The table lists the mean nearest-neighbour distance and formation energy of 14 crystals of space group R-3m that contain tungsten, calculated with r2SCAN in the unnamed plane-wave code. Unlike the calculated columns, the mean atomic mass comes from the formula.

| crystal | mean nearest-neighbour distance (Å) | mean atomic mass (u) | formation energy (eV/atom) |
|---|---|---|---|
| TiWN2 | 2.119 | 65 | -0.9372 |
| W3N2 | 2.171 | 116 | 0.0484 |
| NaWO2 | 2.178 | 60 | -1.6926 |
| Ta5W2C7 | 2.205 | 97 | -0.4574 |
| W2SiC | 2.280 | 102 | 0.1416 |
| Nb4WSi5 | 2.543 | 70 | -0.0666 |
| Hf4WSi5 | 2.621 | 104 | -0.3715 |
| W3Mo4 | 2.705 | 134 | 0.4306 |
| W3Mo2 | 2.735 | 149 | -0.0046 |
| W3Mo | 2.736 | 162 | -0.0039 |
| Ta4W3 | 2.749 | 182 | 0.3342 |
| TaW6Mo | 2.749 | 172 | -0.0607 |
| Ta2W3 | 2.750 | 183 | -0.1174 |
| TaW3 | 2.765 | 183 | -0.0760 |

Of all entries, TaW3 has the largest mean nearest-neighbour distance, at 2.765 Å, and TiWN2 the smallest mean nearest-neighbour distance, at 2.119 Å. Crystals with a larger mean nearest-neighbour distance tend to have a higher mean atomic mass as well. The trend does not hold for Nb4WSi5 and W3N2, among others: Nb4WSi5 has the larger mean nearest-neighbour distance of the two (2.543 Å against 2.171 Å) but a lower mean atomic mass (70 u against 116 u). For W3N2 and NaWO2, the mean nearest-neighbour distance is almost the same, 2.171 Å and 2.178 Å, whereas the mean atomic mass is clearly different, 116 u and 60 u.